### Calculated volume per atom, minimum direct gap, formation energy and density of crystals that contain scandium

This section records the volume per atom, minimum direct gap, formation energy and density calculated for 9 crystals that contain scandium. All values came from r2SCAN calculations carried out in the unnamed code.

| crystal | structure | volume per atom (Å³) | minimum direct gap (eV) | formation energy (eV/atom) | density (g/cm³) |
|---|---|---|---|---|---|
| Sc4InBP6 | P3m1 | 22.52 | 0.26 | -0.67 | 3.02 |
| Sc2TeS2 | Immm | 25.18 | 1.55 | -1.96 | 3.71 |
| KScTi2O6 | P4/mmm | 11.26 | 2.27 | -3.08 | 4.07 |
| Sc2Ga5InN8 | P-42m | 12.60 | 2.45 | -0.82 | 5.48 |
| Sc2AlN3 | R3 | 12.40 | 2.69 | -1.79 | 3.55 |
| KScHf2O6 | Amm2 | 13.78 | 4.19 | -3.36 | 6.47 |
| Ca2Sc2O5 | Ima2 | 13.57 | 4.24 | -3.49 | 3.40 |
| LuScAs2O8 | I-4m2 | 12.07 | 4.67 | -2.52 | 5.71 |
| ScAlO3 | P6_3/mmc | 10.35 | 5.13 | -3.57 | 3.85 |

No crystal in the table exceeded ScAlO3 in minimum direct gap (5.13 eV), and none fell below Sc4InBP6 (0.26 eV). The minimum direct gap and the formation energy generally moved in opposite directions: a larger minimum direct gap mostly went with a lower formation energy. One exception was Sc2Ga5InN8, whose minimum direct gap of 2.45 eV was larger than the 1.55 eV of Sc2TeS2, while its formation energy, -0.82 eV/atom, was higher than that of Sc2TeS2, -1.96 eV/atom. A further exception was Sc2AlN3: its minimum direct gap of 2.69 eV was larger than that of KScTi2O6 (2.27 eV), yet its formation energy (-1.79 eV/atom) was higher than the -3.08 eV/atom found for KScTi2O6. Splitting the table gave a mean minimum direct gap of 4.10 eV for the 5 crystals that contain oxygen and of 1.74 eV for the others.